**Films that contain oxygen: work function, band gap and surface energy**

This table covers 19 films that contain oxygen. For each one it gives the work function, band gap and surface energy. We calculated these with PBEsol, using GPAW.

```
crystal         crystal structure    film  work function (eV)  band gap (eV)  surface energy (J/m²)
MnZnO2(11-20)               P-6m2   7.1 Å                3.45          0.000                  0.872
GeO2(001)                I4_1/amd  11.4 Å                6.70          0.000                  1.939
TiRuO4(100)                  Cmmm   6.4 Å                5.72          0.000                  0.933
Ti2CO2(100)                 I-4m2   6.5 Å                3.69          0.000                  0.022
Ce2O3(0001)                 P-3m1  11.9 Å                2.65          0.000                  0.818
SrMg2CO(11-20)               P3m1   5.6 Å                3.13          0.000                  1.015
Sr4As2O(100)               I4/mmm   7.2 Å                2.97          0.000                  0.852
IrWO4(001)                 P2_1/c  10.4 Å                5.20          0.000                  0.920
V2O3(0001)                   R-3c   9.5 Å                3.31          0.000                  1.922
InCu3O2(100)                   P2   9.1 Å                3.94          0.000                  0.441
MnO(001)                rock salt   4.3 Å                3.12          0.000                  0.568
NaCoO2(11-20)                R-3m   5.8 Å                3.39          0.000                  1.734
WO2(001)                 P4_2/mnm   4.0 Å                3.22          0.000                  2.012
CrPbO4(010)                  Cmmm  10.1 Å                5.78          0.000                  0.577
CoPdO2(11-20)                R-3m   4.2 Å                4.73          0.000                  1.750
Ti3O2(10-11)                 R-3c   4.2 Å                3.04          0.000                  1.892
TiVO4(100)                P-42_1m   6.8 Å                5.40          0.000                  0.799
RuO2(001)                  rutile   4.6 Å                4.46          0.000                  2.277
CsO2(001)                  I4/mmm  17.9 Å                4.17          0.000                  0.117
```

The surface energy is highest for RuO2(001), at 2.277 J/m². It is lowest for Ti2CO2(100), at 0.022 J/m². The surface energy does not tell us much about the work function in this table. There is no clear pattern. Compare GeO2(001) and V2O3(0001). Their surface energy is nearly equal, at 1.939 J/m² and 1.922 J/m². Their work function differs clearly, at 6.70 eV and 3.31 eV.